Here we give the maximum atomic spin moment, distance to the site's neighbours, change in volume per atom and gap between filled and empty levels for 13 point defects in crystals that contain barium. These are calculated values, obtained with HSE06 in the unnamed code.

```
crystal      crystal structure                      defect  max. spin moment of an atom (μB)  mean distance to neighbours (Å)  change in volume (%)  gap between filled and empty levels (eV)
BaO                  NiAs type  Rb-doped, cell of 36 atoms                               0.1                           2.9191                   0.4                                      0.00
Ba5Ta4O15                P-3m1  Cs-doped, cell of 24 atoms                               0.2                           2.9143                   1.0                                      0.00
BaSi2                     Pnma  Na-doped, cell of 24 atoms                               0.2                           2.9771                   1.0                                      0.35
BaCu2O2               I4_1/amd   P-doped, cell of 30 atoms                               0.3                           2.1166                   4.4                                      0.91
BaSc2Se4O12                P-1  Ga-doped, cell of 38 atoms                               0.2                           1.7626                   1.2                                      1.18
Ba2In2O5                  Ima2   P-doped, cell of 36 atoms                               0.5                           2.4635                   4.0                                      1.47
BaTiO3                     R3m  Si-doped, cell of 35 atoms                               0.7                           2.4285                   6.7                                      1.84
Ba2LaRuO6                  P-1   S-doped, cell of 40 atoms                               1.9                           2.3030                   2.3                                      2.00
BaMoO4                  I4_1/a  Ti-doped, cell of 24 atoms                               0.8                           1.8302                   1.0                                      2.18
BaNi2As2O8                 R-3  Ir-doped, cell of 52 atoms                               1.8                           1.8413                   0.8                                      2.50
BaZrO3                  I4/mcm   V-doped, cell of 40 atoms                               0.9                           1.9843                  -2.0                                      3.07
BaGeB2O6                   R-3   N-doped, cell of 40 atoms                               0.5                           1.4295                   0.6                                      3.38
BaMgF4                  Cmc2_1  Cu-doped, cell of 24 atoms                               0.8                           2.0431                   0.1                                      4.89
```

In this set, a larger gap between filled and empty levels generally comes with a larger maximum atomic spin moment, although the relation is not strict. N-doped BaGeB2O6 goes against the trend when set beside S-doped Ba2LaRuO6. Its gap between filled and empty levels is larger, 3.38 eV against 2.00 eV, while its maximum atomic spin moment is smaller, 0.5 μB against 1.9 μB. The tendency fails for Cu-doped BaMgF4 and Ir-doped BaNi2As2O8 as well. Although Cu-doped BaMgF4 is the one with the larger gap between filled and empty levels, at 4.89 eV versus 2.50 eV, its maximum atomic spin moment of 0.8 μB is smaller than the 1.8 μB of Ir-doped BaNi2As2O8. The maximum atomic spin moment ranges from 0.1 μB for Rb-doped BaO to 1.9 μB for S-doped Ba2LaRuO6.